For each of 14 crystals with the wurtzite structure, the band gap and lattice parameter c were calculated using SCAN as implemented in VASP 6.6.1, and the results are collected in the following table.

| crystal | band gap (eV) | c (Å) |
|---|---|---|
| LiI | 5.03 | 7.3504 |
| MgO | 4.20 | 5.0059 |
| SiC | 2.63 | 5.0431 |
| BeTe | 2.47 | 6.5699 |
| CdS | 1.56 | 6.7544 |
| AlSb | 1.27 | 7.1713 |
| ZnO | 1.16 | 5.2104 |
| InP | 1.04 | 6.8298 |
| SnC | 1.03 | 5.8490 |
| AuS | 0.00 | 6.7475 |
| InAs | 0.00 | 7.0783 |
| GaSb | 0.00 | 7.1326 |
| WN | 0.00 | 6.4557 |
| HgS | 0.00 | 6.8208 |

The data do not reveal any clear connection between the lattice parameter c and the band gap.